Below are 6 crystals that contain tin. Their volume per atom and density come from PBE+SOC calculations run in the unnamed plane-wave code. The mean atomic mass is not a calculated result. It follows directly from the formula.

\begin{tabular}{lrrr}
\hline
crystal & mean atomic mass (u) & volume per atom (Å³) & density (g/cm³) \\
\hline
SnTe (zinc blende) & 123 & 47.1 & 4.343 \\
CsSnBr3 (cubic perovskite) & 98 & 41.0 & 3.982 \\
SnSb (rock salt) & 120 & 29.7 & 6.725 \\
AlSn (WC type) & 73 & 25.2 & 4.793 \\
SnO (zinc blende) & 67 & 20.5 & 5.451 \\
Re2SnO4 (I4/mmm) & 79 & 15.0 & 8.781 \\
\hline
\end{tabular}

As a tendency, the crystals with the larger volumes per atom are those with the lower densities, with some exceptions. This does not hold for SnTe against CsSnBr3. With 47.1 Å³ its volume per atom is larger than the 41.0 Å³ of CsSnBr3, but its density is higher: 4.343 g/cm³ compared with 3.982 g/cm³. Mean atomic mass: 123 u for SnTe, 98 u for CsSnBr3. This explains why SnTe is the denser of the two although its volume per atom is larger. Density is the ratio of these two quantities, and here the mass wins. Of the crystals in the table, Re2SnO4 has the highest density, 8.781 g/cm³, and CsSnBr3 the lowest, 3.982 g/cm³.